Elastic constant C11, elastic constant C12 and transverse speed of sound in a set of elemental crystals

The table lists 8 elemental crystals. For each, it gives the elastic constant C11, elastic constant C12 and transverse speed of sound. All values were calculated with PBE+D3(BJ) in GPAW.

```
crystal,C11 (GPa),C12 (GPa),transverse speed of sound (km/s)
Cu (fcc),205.42,144,2.57
Au (fcc),180.03,152,1.17
Ag (fcc),136.10,100,1.80
Al (fcc),132.26,65,3.75
Te (Pm-3m),111.79,31,1.23
Sb (R-3m),102.74,26,2.12
Te (P3_121),56.50,12,1.92
S (P3_121),15.09,6,2.07
```

The top value of the elastic constant C12 belongs to Au: 152 GPa. The bottom value belongs to S: 6 GPa. Compare the elastic constant C11 with the elastic constant C12. Crystals with a higher elastic constant C11 mostly have a higher elastic constant C12 too. This is a tendency, not a rule. An exception is Cu compared with Au. Its elastic constant C11 is higher: 205.42 GPa versus 180.03 GPa. Its elastic constant C12 is lower: 144 GPa versus 152 GPa.